Calculated values of the band gap and effective electron mass are reported for 8 sheets that contain gallium. VASP 6.6.1 was used throughout, with r2SCAN as the method.

```json
[
  {"crystal": "GaSnSbS4", "band gap (eV)": 0.58, "electron mass (mₑ)": 0.6},
  {"crystal": "GaGe2SbS5", "band gap (eV)": 0.61, "electron mass (mₑ)": 0.6},
  {"crystal": "Ga4Te3Se3", "band gap (eV)": 0.75, "electron mass (mₑ)": 0.3},
  {"crystal": "AlGaIn10Te12", "band gap (eV)": 1.77, "electron mass (mₑ)": 0.2},
  {"crystal": "AlGa2In3Te2Se4", "band gap (eV)": 1.79, "electron mass (mₑ)": 0.2},
  {"crystal": "Ga8TeSe5S2", "band gap (eV)": 2.21, "electron mass (mₑ)": 0.2},
  {"crystal": "Ga8TeSe3S4", "band gap (eV)": 2.42, "electron mass (mₑ)": 0.3},
  {"crystal": "Ga6Se5S", "band gap (eV)": 2.49, "electron mass (mₑ)": 0.2}
]
```

The smallest band gap is obtained for GaSnSbS4, with 0.58 eV, and the largest for Ga6Se5S, with 2.49 eV. Crystals with a larger effective electron mass tend to have a smaller band gap. An exception is found for Ga8TeSe3S4 and AlGaIn10Te12. The effective electron mass of Ga8TeSe3S4 is larger (0.3 mₑ against 0.2 mₑ), yet its band gap is larger (2.42 eV against 1.77 eV). The mean band gap amounts to 1.93 eV for the 5 crystals that contain selenium and to 0.99 eV for the others.